The following table gathers calculated ionisation energy and mean nearest-neighbour distance for 10 films with (10-10) faces. The calculations were performed in CP2K at the PBE level.

| crystal | crystal structure | film | ionisation energy (eV) | mean nearest-neighbour distance (Å) |
|---|---|---|---|---|
| HfSiO4(10-10) | P6_3mc | 5.1 Å | 7.76 | 1.698 |
| AlN(10-10) | wurtzite | 13.5 Å | 5.69 | 1.856 |
| GaN(10-10) | wurtzite | 5.6 Å | 5.75 | 1.869 |
| BP(10-10) | – | 8 Å, B at the surface | 5.18 | 1.904 |
| ZnO(10-10) | wurtzite | 14.2 Å | 5.88 | 1.960 |
| InN(10-10) | wurtzite | 12.3 Å | 5.21 | 2.145 |
| CuCl(10-10) | wurtzite | 9.9 Å | 5.46 | 2.291 |
| HgSe(10-10) | P3_221 | 12.4 Å | 5.61 | 2.513 |
| InP(10-10) | wurtzite | 10.8 Å | 5.30 | 2.545 |
| CdTe(10-10) | wurtzite | 16.2 Å | 4.91 | 2.832 |

- Taken as a whole, the table shows the ionisation energy decreasing as the mean nearest-neighbour distance increases, albeit not in every case.
- The tendency does not hold for HgSe(10-10) and BP(10-10). Although the mean nearest-neighbour distance of HgSe(10-10) is larger (2.513 Å as against 1.904 Å), its ionisation energy of 5.61 eV is higher than the 5.18 eV of BP(10-10).
- The ionisation energy ranges from 4.91 eV for CdTe(10-10) to 7.76 eV for HfSiO4(10-10).